Density and mean nearest-neighbour distance across crystals that contain nickel

I ran SevenNet-0 calculations in SevenNet for 9 crystals that contain nickel. The table gives their density and mean nearest-neighbour distance. The mean atomic mass column comes straight from the formula, not from any calculation.

| crystal | structure | density (g/cm³) | mean nearest-neighbour distance (Å) | mean atomic mass (u) |
|---|---|---|---|---|
| Co2NiPt | Cmmm | 12.61 | 2.55 | 93 |
| TaNi3 | Pmmn | 12.01 | 2.53 | 89 |
| HfNi3 | R-3m | 11.45 | 2.54 | 89 |
| Fe3Ni2Pt | Pmma | 11.00 | 2.48 | 80 |
| FeNi3 | R-3m | 8.79 | 2.49 | 58 |
| In3Ni2 | P-3m1 | 8.47 | 2.67 | 92 |
| Fe3Ni2 | P4/mmm | 8.29 | 2.51 | 57 |
| Al2Co2NiAg | P-4m2 | 5.91 | 2.45 | 56 |
| Co4NiSi10 | Immm | 4.92 | 2.31 | 38 |

The mean nearest-neighbour distance of In3Ni2 is the largest here, 2.67 Å. The mean nearest-neighbour distance of Co4NiSi10 is the smallest, 2.31 Å. Crystals with a larger mean nearest-neighbour distance mostly have a higher mean atomic mass as well. It is a tendency, not a strict rule. Compare Fe3Ni2 with Fe3Ni2Pt. Fe3Ni2 has the larger mean nearest-neighbour distance of the two, 2.51 Å against 2.48 Å. Its mean atomic mass is still lower, 57 u against 80 u.